Using UPET at the PET-OMAD-S+D3(BJ) level, we obtain the c-axis lattice thermal conductivity at 300 K, bulk modulus and shear modulus for 6 crystals that contain nitrogen. The table below summarizes them.

```
crystal	structure	c-axis lattice thermal conductivity at 300 K (W/(m K))	bulk modulus (GPa)	shear modulus (GPa)
Y3Sc2InN6	P-3m1	8.4	183.8	119
YSc2In2N5	R3m	8.8	186.8	112
Y2ScGaN4	R3m	3.3	187.9	89
ScInN2	I4_1/amd	10.1	191.7	117
Sc2Ga3InN6	P-3m1	6.8	215.5	113
Sc2Al3InN6	P-3m1	12.0	230.2	156
```

For the c-axis lattice thermal conductivity at 300 K, Sc2Al3InN6 marks the upper end of the table at 12.0 W/(m K), and Y2ScGaN4 marks the lower end at 3.3 W/(m K). The table shows a general tendency for the shear modulus to rise as the c-axis lattice thermal conductivity at 300 K rises. Compare YSc2In2N5 with Y3Sc2InN6. The c-axis lattice thermal conductivity at 300 K of YSc2In2N5 is higher (8.8 W/(m K) against 8.4 W/(m K)), while its shear modulus is lower (112 GPa against 119 GPa). For the 3 crystals that contain yttrium, the c-axis lattice thermal conductivity at 300 K averages 6.8 W/(m K). The remaining crystals average 9.6 W/(m K).